Crystals of space group Pnma: band gaps

For 7 crystals of space group Pnma, the table gives the band gaps as calculated with PBE in VASP 6.6.1. Structures were not relaxed with the method used here but earlier, with PBEsol. One column is not a calculated result: the mean atomic mass, which is fixed by the formula. With PBE, calculated band gaps usually come out smaller than the measured values.

| crystal | band gap (eV) | mean atomic mass (u) |
|---|---|---|
| NiGe | 0.0 | 65.66 |
| PdGe | 0.0 | 89.53 |
| PtGe | 0.0 | 133.86 |
| Al2SnO5 | 2.6 | 31.58 |
| Sc2SnO5 | 3.0 | 36.08 |
| CsSO2F | 4.6 | 43.19 |
| CaF2 | 7.9 | 26.02 |

The 3 crystals that contain germanium have a mean band gap of 0.0 eV. For the others, the mean is 4.5 eV. A higher mean atomic mass mostly goes with a smaller band gap in this table. Against this tendency, CsSO2F has a higher mean atomic mass than Al2SnO5 (43.19 u against 31.58 u) and still a larger band gap (4.6 eV against 2.6 eV).